The table below covers 15 crystals of four elements. Its columns give the formation energy and mean nearest-neighbour distance. None of these values was measured. They come from MACE-MPA-0 calculations in MACE 0.3.16. The column for mean atomic mass needs no calculation. The formula gives it directly.

```
crystal             formation energy (eV/atom)  mean atomic mass (u)  mean nearest-neighbour distance (Å)
LaLu4Y3O12 (Pm)                        −3.7175                  64.9                                2.207
SrCaTi2O6 (P4mm)                       −3.2669                  31.9                                2.036
BaHf2PbO6 (Pm)                         −3.1258                  79.8                                2.189
BaZr2PbO6 (Pm)                         −2.9886                  62.3                                2.192
Mg3ZnSi4O12 (C2)                       −2.8258                  22.1                                1.714
NaLiTa2O6 (Cmmm)                       −2.7927                  48.8                                2.088
MgGaInO4 (R3m)                         −2.1533                  39.0                                2.010
InGaZnO4 (R3m)                         −1.7967                  44.8                                2.013
Mg2CdSnO4 (Imm2)                       −1.7811                  43.0                                2.058
Zn2BeSeS2 (Imm2)                       −0.8322                  47.1                                2.223
Ba8Bi2AsP (Amm2)                       −0.7545                 135.2                                3.452
AlCd2AgTe4 (Amm2)                      −0.4111                 108.8                                2.737
Sn4Te2SeS (C2/m)                       −0.3574                 105.1                                3.028
CoCuSiGe (Pm)                          −0.1570                  55.8                                2.322
Fe2NiMo2Si4 (P3m1)                     −0.1253                  52.7                                2.338
```

Compare the mean nearest-neighbour distance with the mean atomic mass. On the whole, a larger mean nearest-neighbour distance comes with a higher mean atomic mass. Take Fe2NiMo2Si4 and BaHf2PbO6. The mean nearest-neighbour distance of Fe2NiMo2Si4 is larger, 2.338 Å against 2.189 Å. But its mean atomic mass is lower, 52.7 u against 79.8 u. Compare Zn2BeSeS2 with BaZr2PbO6 as well. For Zn2BeSeS2, the mean nearest-neighbour distance is larger: 2.223 Å against 2.192 Å. The mean atomic mass of Zn2BeSeS2 is lower all the same, with 47.1 u against 62.3 u. Of all crystals here, Ba8Bi2AsP has the largest mean nearest-neighbour distance: 3.452 Å. Mg3ZnSi4O12 has the smallest mean nearest-neighbour distance: 1.714 Å. A calculated crystal is not always a real one. Calculations of this kind do not show whether all of these can be made, and some exist only on paper.